We calculated minimum direct gap and mean nearest-neighbour distance for 7 sheets that contain tellurium. The method was r2SCAN+D4 and the program was the unnamed code. The results are collected in the table below.

```
crystal                        form  minimum direct gap (eV)  mean nearest-neighbour distance (Å)
In6Te2Se3S             single layer                     2.02                                2.643
In4TeSeS2              single layer                     1.83                                2.584
Bi2Te3                     2 layers                     0.91                                3.099
Sb2Te3                     2 layers                     0.65                                3.030
In2TeSe                    2 layers                     1.22                                2.743
GaInTe2     turned 180°, Te over Te                     1.50                                2.685
Ga4TeSeS2              single layer                     1.97                                2.392
```

Sorting the rows by minimum direct gap reveals a pattern. Crystals whose minimum direct gap is larger tend to have a mean nearest-neighbour distance that is smaller, though not in every case. In6Te2Se3S and In4TeSeS2 go against this tendency. In6Te2Se3S has the larger minimum direct gap of the two (2.02 eV and 1.83 eV), but its mean nearest-neighbour distance of 2.643 Å is larger than that of In4TeSeS2, which is 2.584 Å.